For 7 films that contain sulfur I computed electron affinity and surface energy at the PBEsol level in GPAW. The table gives the values.

| crystal | crystal structure | film | electron affinity (eV) | surface energy (J/m²) |
|---|---|---|---|---|
| KCuS2(100) | Cmcm | 5.4 Å | 3.7 | 0.19 |
| Sb4Te3S3(010) | Cm | 4.1 Å | 3.7 | 0.19 |
| Te8S(100) | C2 | 3.7 Å | 4.0 | 0.19 |
| Ga2GeS(110) | I-42d | 15.8 Å | 4.1 | 0.64 |
| CrCdTeS(11-20) | P3m1 | 3.8 Å | 4.3 | 0.23 |
| Ta2S5(010) | Pmmn | 7.5 Å | 5.4 | 0.61 |
| LiNbS3(11-20) | R-3 | 9.2 Å | 5.5 | 0.38 |

The 3 crystals that contain tellurium have a mean electron affinity of 4.0 eV. The others have a mean of 4.7 eV. In most cases I see a larger electron affinity go along with a higher surface energy. An exception is Ga2GeS(110): its surface energy (0.64 J/m²) is higher than that of LiNbS3(11-20) (0.38 J/m²), yet its electron affinity (4.1 eV) is smaller than that of LiNbS3(11-20) (5.5 eV).